## Computed ionisation energy, minimum direct gap, mean nearest-neighbour distance and electron affinity of films that contain caesium

The table lists 12 films that contain caesium with their ionisation energy, minimum direct gap, mean nearest-neighbour distance and electron affinity, calculated with PBE in VASP.

```
crystal	crystal structure	film	ionisation energy (eV)	minimum direct gap (eV)	mean nearest-neighbour distance (Å)	electron affinity (eV)
CsLuS2(11-20)	R-3m	6.0 Å	3.80	1.8	2.842	2.0
Cs3RbK2Au6Se6(010)	–	11 Å, K at the surface	4.09	1.5	2.800	2.6
CsRbF2(11-20)	R-3m	6.3 Å	4.96	3.9	2.861	1.1
CsRbICl(11-20)	R3m	10.2 Å	5.15	3.5	3.378	1.6
CsKBr2(11-20)	R-3m	7.5 Å	5.23	3.5	3.380	1.7
CsTl2I3(110)	–	10 Å, Tl at the surface	5.58	2.1	3.762	3.8
Cs2PtBr4F2(110)	–	8 Å, F at the surface	5.86	1.7	2.521	4.1
CsRb2Cl3(001)	–	11 Å, Rb at the surface	5.90	4.4	3.395	1.5
CsMgICl2(11-20)	–	7 Å, I at the surface	5.96	3.4	2.784	2.5
CsLiBr2(100)	P4/nmm	10.5 Å	6.00	4.2	2.791	1.8
CsRbSnBr6(110)	F-43m	3.9 Å	6.50	2.0	2.867	4.5
CsRbPtCl6(110)	F-43m	7.4 Å	6.76	2.1	2.597	4.6
```

- CsRb2Cl3(001) has the largest minimum direct gap in the table, 4.4 eV, and Cs3RbK2Au6Se6(010) the smallest, 1.5 eV.
- Crystals with a larger minimum direct gap mostly have a smaller electron affinity.
- The tendency does not hold for CsRbPtCl6(110) and Cs3RbK2Au6Se6(010). Although CsRbPtCl6(110) has the larger minimum direct gap, 2.1 eV compared with 1.5 eV, its electron affinity of 4.6 eV is larger than the 2.6 eV of Cs3RbK2Au6Se6(010).